Each row gives one of 10 single layers that contain chlorine. The columns hold the mean nearest-neighbour distance and band gap, as calculated with rev-vdW-DF2 in VASP 6.6.1.

| crystal | mean nearest-neighbour distance (Å) | band gap (eV) |
|---|---|---|
| TiFeCl6 | 2.3737 | 0.000 |
| YCl | 2.7648 | 0.000 |
| Fe2AsCl | 2.4239 | 0.000 |
| PbCl2 | 2.9200 | 3.059 |
| BeCl2 | 2.2587 | 5.899 |
| FeCl2 | 2.4498 | 0.000 |
| SnPbCl2O2 | 2.2189 | 2.097 |
| In2SbCl | 2.8978 | 0.915 |
| CoIrCl6 | 2.2688 | 1.054 |
| AgBiPCl | 2.6400 | 0.268 |

BeCl2 and CoIrCl6 have nearly the same mean nearest-neighbour distance, at 2.2587 Å and 2.2688 Å. Their band gap differs clearly, at 5.899 eV and 1.054 eV. No clear link between mean nearest-neighbour distance and band gap appears here.